# Computed maximum atomic spin moment and maximum gap near the Fermi level in point defects in crystals that contain selenium

This table holds 6 point defects in crystals that contain selenium. The maximum atomic spin moment and maximum gap near the Fermi level shown for each were calculated with PBE0 in VASP. All calculations start from structures relaxed with another method, PBE+D3(BJ).

| crystal | crystal structure | defect | max. spin moment of an atom (μB) | max. gap near the Fermi level (eV) |
|---|---|---|---|---|
| Ga3InSe4 | P3m1 | In vacancy, cell of 31 atoms | 0.23 | 0.223 |
| WSeS | P-6m2 | W vacancy (next to 6 Se), cell of 23 atoms | 0.00 | 0.672 |
| BiSbSe3 | R3m | Ge-doped, cell of 35 atoms | 0.06 | 0.715 |
| WMoSe4 | P-6m2 | 6.25% Cl, +0.75% biaxial strain in the (0001) plane | 0.30 | 0.744 |
| W2SeS3 | Pmn2_1 | I-doped, cell of 24 atoms | 0.26 | 0.814 |
| SbSeI | Pnma | Se-on-I antisite, cell of 36 atoms | 0.36 | 1.481 |

I see a tendency for maximum gap near the Fermi level and maximum atomic spin moment to go up together, with some exceptions. Compare the W vacancy in WSeS with the In vacancy in Ga3InSe4: with maximum gap near the Fermi level values of 0.672 eV and 0.223 eV, the maximum gap near the Fermi level of the W vacancy in WSeS is larger. Its maximum atomic spin moment, however, is smaller, at 0.00 μB against 0.23 μB. No crystal in the table has a maximum gap near the Fermi level above that of the Se-on-I antisite in SbSeI (1.481 eV) or below that of the In vacancy in Ga3InSe4 (0.223 eV).